Calculated maximum zone-centre phonon frequency without LO shift, elastic constant C44, density and elastic constant C12 of crystals that contain aluminium

For 8 crystals that contain aluminium, the maximum zone-centre phonon frequency without LO shift, elastic constant C44, density and elastic constant C12 listed here were calculated with PET-OMat-S, using UPET 0.3.1.

| crystal | max. phonon at Γ, no LO shift (cm⁻¹) | C44 (GPa) | density (g/cm³) | C12 (GPa) |
|---|---|---|---|---|
| Al3Co2 (R-3m) | 362 | 56.51 | 5.0 | 103 |
| AlRhRuMo (P4mm) | 330 | 143.61 | 9.6 | 116 |
| ZrHfAlPd (F-43m) | 237 | 4.31 | 9.0 | 108 |
| TiAl2Ni3 (P-3m1) | 314 | 53.87 | 6.1 | 121 |
| AlIn5P6 (P3m1) | 423 | 29.08 | 4.3 | 40 |
| Al2Ga3Sb2P3 (R3m) | 405 | 30.37 | 4.1 | 34 |
| Y3Sc2Al2N7 (R3m) | 635 | 108.79 | 5.0 | 125 |
| HfTaAlN3 (P3m1) | 642 | 157.44 | 11.4 | 171 |

As a rule, the elastic constant C12 tends to be higher where the elastic constant C44 is higher. An exception appears with Al2Ga3Sb2P3 and ZrHfAlPd. Although Al2Ga3Sb2P3 has the higher elastic constant C44 (30.37 GPa against 4.31 GPa), its elastic constant C12 of 34 GPa is lower than the 108 GPa of ZrHfAlPd. Across the table, the elastic constant C44 is highest for HfTaAlN3 (157.44 GPa) and lowest for ZrHfAlPd (4.31 GPa).